This table holds calculated values of distance to the site's neighbours and change in volume per atom for 11 point defects in crystals that contain platinum. The calculations used r2SCAN+rVV10 and were run in the unnamed code.

```json
[
  {"crystal": "PtS2", "crystal structure": "CdI2 type", "defect": "8.33% Sb", "mean distance to neighbours (Å)": 2.609, "change in volume (%)": -2.54},
  {"crystal": "AgAu2Pt3", "crystal structure": "C2", "defect": "16.7% Li", "mean distance to neighbours (Å)": 2.800, "change in volume (%)": -1.21},
  {"crystal": "La8Pt5Ir", "crystal structure": "I-4", "defect": "6.25% Hf", "mean distance to neighbours (Å)": 2.761, "change in volume (%)": -1.03},
  {"crystal": "Pt2Bi2O7", "crystal structure": "Fd-3m", "defect": "As-doped, cell of 44 atoms", "mean distance to neighbours (Å)": 2.473, "change in volume (%)": -0.53},
  {"crystal": "Ti2Al2Cu2PtIr", "crystal structure": "P-4m2", "defect": "Si-doped, cell of 32 atoms", "mean distance to neighbours (Å)": 2.603, "change in volume (%)": -0.45},
  {"crystal": "NiPt3SiGe3", "crystal structure": "Pm", "defect": "8.33% Pd", "mean distance to neighbours (Å)": 2.709, "change in volume (%)": -0.01},
  {"crystal": "FePt3", "crystal structure": "P4/mmm", "defect": "Mn-doped, cell of 32 atoms", "mean distance to neighbours (Å)": 2.755, "change in volume (%)": 0.25},
  {"crystal": "ZrPtTeS3", "crystal structure": "P3m1", "defect": "16.7% As", "mean distance to neighbours (Å)": 2.471, "change in volume (%)": 0.41},
  {"crystal": "HfPtSn2S8", "crystal structure": "P3m1", "defect": "Br-doped, cell of 36 atoms", "mean distance to neighbours (Å)": 2.851, "change in volume (%)": 1.19},
  {"crystal": "Ti2GaPt2Sb", "crystal structure": "I-42d", "defect": "Sc-doped, cell of 24 atoms", "mean distance to neighbours (Å)": 2.909, "change in volume (%)": 1.20},
  {"crystal": "PtSeS", "crystal structure": "C2/m", "defect": "25% Sb", "mean distance to neighbours (Å)": 2.648, "change in volume (%)": 6.52}
]
```

Knowing the change in volume per atom of a crystal here says little about its distance to the site's neighbours. The distance to the site's neighbours is largest for Sc-doped Ti2GaPt2Sb at 2.909 Å and smallest for ZrPtTeS3 with 16.7% As at 2.471 Å.